**The density, lattice parameter a and formation energy of crystals of space group P-4m2 that contain sulfur**

For this report I calculated the density, lattice parameter a and formation energy of 9 crystals of space group P-4m2 that contain sulfur with LDA, using CP2K, and the results are collected in the table.

\begin{tabular}{lrrr}
\hline
crystal & density (g/cm³) & a (Å) & formation energy (eV/atom) \\
\hline
TiSiS4 & 2.75 & 3.3910 & -0.938 \\
Zn6SeS5 & 4.55 & 3.7888 & -0.896 \\
Zn3HgS4 & 5.43 & 3.8218 & -0.764 \\
Mg3HgS4 & 3.63 & 4.0474 & -1.137 \\
Mg2SeS & 2.75 & 4.0908 & -1.298 \\
Cd3HgS4 & 5.64 & 4.1119 & -0.568 \\
CdHgS2 & 6.37 & 4.1189 & -0.470 \\
Zn6Te4SeS & 5.65 & 4.1392 & -0.516 \\
HgSnS2 & 5.62 & 4.2621 & -0.159 \\
\hline
\end{tabular}

The formation energy ranges from -1.298 eV/atom for Mg2SeS to -0.159 eV/atom for HgSnS2. There is a rough trend in the table. The crystals with a higher formation energy usually also have a higher density. An example that breaks the pattern is HgSnS2 compared with Zn6Te4SeS. Its formation energy (-0.159 eV/atom) is higher than that of Zn6Te4SeS (-0.516 eV/atom), and still its density (5.62 g/cm³) is lower than the 5.65 g/cm³ of Zn6Te4SeS.